### Net spin moment per atom, volume per atom and degree of spin polarisation near the Fermi level for crystals of space group Cm

The table below lists the net spin moment per atom, volume per atom and degree of spin polarisation near the Fermi level of 16 crystals of space group Cm, calculated at the PBEsol level with VASP.

```
crystal       net moment per atom (μB)  volume per atom (Å³)  degree of spin polarisation (%)
MnFe2CoB2                         0.83                   8.5                                3
Al4Co2Ni                          0.09                  12.1                               15
MnFe2Ni2Pd                        1.70                  11.9                               16
MnCo2NiB2                         0.53                   8.5                               25
Fe2CoNiB2                         0.84                   8.6                               42
Fe2CoPdB2                         0.89                   9.5                               44
Fe2CoPtB2                         0.90                   9.6                               46
FeCo2NiB2                         0.60                   8.5                               46
NbVSe5                            0.11                  26.8                               46
CrMoN3F3                          0.12                  14.3                               47
Zn3CuO4                           0.11                  11.7                               54
FeCo                              2.16                  10.9                               61
CoNiCu2                           0.51                  10.9                               62
Co2Ni                             1.29                  10.3                               68
TiAlIn2SbAs3                      0.12                  26.6                               82
CoH2O2                            0.60                   7.3                               82
```

No clear trend links degree of spin polarisation near the Fermi level with volume per atom across these crystals. For the 3 entries that contain manganese, the mean degree of spin polarisation near the Fermi level is 15 %. The remaining entries have a mean of 53 %. Where a single element is exchanged for its heavier group neighbour, the degree of spin polarisation near the Fermi level goes up at each step (Fe2CoNiB2 42 %, Fe2CoPdB2 44 %, Fe2CoPtB2 46 %).

These results say nothing about whether every crystal listed can be synthesised. Some are known only from calculation.